**Crystals of three elements: band gap and maximum atomic spin moment**

For 9 crystals of three elements, the table gives the band gap and maximum atomic spin moment as calculated in VASP 6.6.1 at the PBEsol+U level. These calculations start from structures relaxed with r2SCAN.

```
crystal         structure  band gap (eV)  max. spin moment of an atom (μB)
MgNi2O4            spinel           0.00                               1.3
TiCoF6             P4/mmm           0.00                               2.9
RbCr5S8              C2/m           0.68                               3.3
La2MoO2            I4/mmm           0.00                               3.8
MnNi2O4            spinel           0.00                               3.9
K2MnS2               Ibam           1.99                               4.5
Mn2TeSe            P4/mmm           0.48                               4.5
RbMnF3   cubic perovskite           4.09                               4.6
MnCO3                R-3c           3.86                               4.6
```

The 5 crystals that contain manganese have a mean maximum atomic spin moment of 4.4 μB, the others a mean of 2.8 μB. Crystals with a larger maximum atomic spin moment mostly have a larger band gap as well. MnNi2O4 and RbCr5S8 run counter to this tendency. The maximum atomic spin moment of MnNi2O4 (3.9 μB) exceeds that of RbCr5S8 (3.3 μB), whereas the band gap of MnNi2O4 (0.00 eV) is smaller than that of RbCr5S8 (0.68 eV).